Here are the calculated mean nearest-neighbour distance, maximum zone-centre phonon frequency without LO shift and isotopically pure lattice thermal conductivity at 300 K of 8 crystals that contain mercury. Method: PBEsol, run in VASP 6.6.1.

```
crystal   structure  mean nearest-neighbour distance (Å)  max. phonon at Γ, no LO shift (cm⁻¹)  lattice thermal conductivity at 300 K, single isotopes (W/(m K))
CdHgTeSe       Pmm2                                2.702                                   171                                                               1.4
Al2HgTe4        I-4                                2.663                                   327                                                               1.8
MgHg2S3       I-4m2                                2.498                                   345                                                               1.6
MgHg2S3        Imm2                                2.480                                   346                                                               1.6
ZnHgS2        P-4m2                                2.387                                   299                                                               3.6
Zn3HgS4       P-4m2                                2.352                                   320                                                               3.7
Rb2HgO2      I4/mmm                                2.287                                   614                                                               1.8
CaHgO2         R-3m                                2.071                                   658                                                              15.7
```

Where the mean nearest-neighbour distance is larger, the isotopically pure lattice thermal conductivity at 300 K is usually lower. The trend fails for Al2HgTe4 and MgHg2S3 (Imm2). Al2HgTe4 has the larger mean nearest-neighbour distance of the two, 2.663 Å against 2.480 Å. Still, its isotopically pure lattice thermal conductivity at 300 K is higher, at 1.8 W/(m K) against 1.6 W/(m K). Of all crystals here, CaHgO2 has the highest isotopically pure lattice thermal conductivity at 300 K (15.7 W/(m K)) and CdHgTeSe the lowest isotopically pure lattice thermal conductivity at 300 K (1.4 W/(m K)).